**Calculated Debye temperature and elastic constant C11 of crystals that contain lead**

The table below lists the Debye temperature and elastic constant C11 of 8 crystals that contain lead, all calculated with PET-OMat-S in UPET.

\begin{tabular}{lrr}
\hline
crystal & elastic Debye temperature (K) & C11 (GPa) \\
\hline
Si7PbC8 (P3m1) & 824.5 & 398 \\
Ta6GaPb (Pm-3) & 197.4 & 242 \\
Co3Pb2 (R-3m) & 194.7 & 115 \\
CdCu2Pb (Heusler) & 93.0 & 73 \\
Al2SnPbO6 (Fm-3m) & 488.3 & 227 \\
Sn3PbS4 (Pm-3m) & 241.0 & 130 \\
SnPbO3 (cubic perovskite) & 410.7 & 259 \\
FeRu2Pb (Heusler) & 305.3 & 253 \\
\hline
\end{tabular}

- At the top end of the Debye temperature values sits Si7PbC8 with 824.5 K. At the bottom end is CdCu2Pb with 93.0 K.
- Crystals with a higher Debye temperature mostly show a higher elastic constant C11 too, although not every pair need follow this.
- The trend does not hold for Al2SnPbO6 and FeRu2Pb. Although the Debye temperature of Al2SnPbO6 is higher (488.3 K versus 305.3 K), its elastic constant C11 (227 GPa) is lower than that of FeRu2Pb (253 GPa).